This entry collects 15 films with (001) faces. For each one, the band gap, ionisation energy and electron affinity were calculated with WC, and the runs were done in GPAW 26.7.0. Be aware that the structures were not relaxed with the same method. The relaxation was done earlier with PBE.

| crystal | crystal structure | film | band gap (eV) | ionisation energy (eV) | electron affinity (eV) |
|---|---|---|---|---|---|
| ZnBi2O6(001) | P4_2/mnm | 5.0 Å | 0.4 | 6.431 | 6.1 |
| Ti3Se2O4(001) | – | 7 Å, Se at the surface | 0.5 | 6.172 | 5.6 |
| TiO2(001) | – | 7 Å, O at the surface | 1.4 | 6.298 | 4.9 |
| MgTi2O5(001) | Cmcm | 10.1 Å | 2.0 | 6.181 | 4.2 |
| TeO2(001) | P2_12_12_1 | 17.6 Å | 2.9 | 6.966 | 4.0 |
| NbAlO4(001) | C2/m | 18.7 Å | 3.0 | 7.005 | 4.0 |
| Mg3Si3Se2O7(001) | – | 7 Å, Se at the surface | 1.0 | 4.927 | 4.0 |
| PbSe(001) | rock salt | 9.3 Å | 0.7 | 4.602 | 3.9 |
| BiS2(001) | C2/m | 22.0 Å | 1.1 | 4.904 | 3.8 |
| Si(001) | diamond | 8.2 Å, H-capped | 1.4 | 5.142 | 3.7 |
| MgSiO3(001) | – | 7 Å, O at the surface | 3.3 | 6.694 | 3.4 |
| BiF3(001) | Pnma | 7.6 Å | 4.3 | 7.335 | 3.1 |
| LiAlO2(001) | P4_12_12 | 7.9 Å | 3.7 | 6.300 | 2.6 |
| MgF2(001) | rutile | 4.6 Å | 5.8 | 7.577 | 1.8 |
| KNaSe(001) | Pnma | 8.8 Å | 1.8 | 3.327 | 1.5 |

There is a general tendency for a higher ionisation energy to go with a larger band gap. Do not expect it to hold for every pair. There are exceptions, ZnBi2O6(001) among them. Its ionisation energy (6.431 eV) is higher than that of KNaSe(001) (3.327 eV), while its band gap (0.4 eV) is smaller than that of KNaSe(001) (1.8 eV). The ionisation energy barely separates TiO2(001) from LiAlO2(001), 6.298 eV against 6.300 eV, while the band gap does: 1.4 eV for TiO2(001) and 3.7 eV for LiAlO2(001). If you separate out the 4 crystals that contain selenium, their mean band gap comes to 1.0 eV. The remaining crystals have a mean of 2.7 eV.